**Crystals that contain sulfur, calculated band gaps**

The table holds band gaps for 17 crystals that contain sulfur. The values come from HSEsol calculations run in VASP 6.6.1. The geometries come from a prior relaxation with PBEsol. Mean atomic mass comes from the formula alone, not from the calculations.

| crystal | band gap (eV) | mean atomic mass (u) |
|---|---|---|
| Hg2TeS (R3m) | 0.000 | 140.2 |
| HgS (zinc blende) | 0.328 | 116.3 |
| ScSnSbS4 (I-4m2) | 0.349 | 59.1 |
| SnPb5Se3S3 (Cm) | 0.394 | 124.0 |
| Cd3Hg2Se3S2 (R3m) | 0.627 | 103.9 |
| CuInS2 (P3m1) | 1.192 | 60.6 |
| Cu2ZnSnS4 (I-4) | 1.239 | 54.9 |
| Zn6Te3SeS2 (P31m) | 1.249 | 76.5 |
| Cs4MoS4 (P-43m) | 1.450 | 84.0 |
| RuS2 (Pa-3) | 1.483 | 55.1 |
| ZnCu2GeS4 (I-42m) | 1.577 | 49.2 |
| Zn2Cd3Se2S3 (Cm) | 2.024 | 72.2 |
| Rb2Pt3S4 (Fmmm) | 2.406 | 98.3 |
| CaZn3SeS3 (P3m1) | 2.741 | 51.4 |
| Na2S (antifluorite) | 3.435 | 26.0 |
| Mg6Se5S (P3m1) | 3.623 | 47.7 |
| Li2S (antifluorite) | 4.207 | 15.3 |

Band gap ranges from 0.000 eV for Hg2TeS to 4.207 eV for Li2S. Crystals with a higher mean atomic mass mostly have a smaller band gap.

Rb2Pt3S4 and Cu2ZnSnS4 do not fit. The mean atomic mass is higher for Rb2Pt3S4 (98.3 u against 54.9 u), while the band gap of Rb2Pt3S4 is larger (2.406 eV against 1.239 eV). Cs4MoS4 and ScSnSbS4 also break the trend. Cs4MoS4 has the higher mean atomic mass, 84.0 u against 59.1 u, yet its band gap is larger than that of ScSnSbS4, 1.450 eV against 0.349 eV. Caution: not every crystal here is known to be makeable, and some exist only on paper.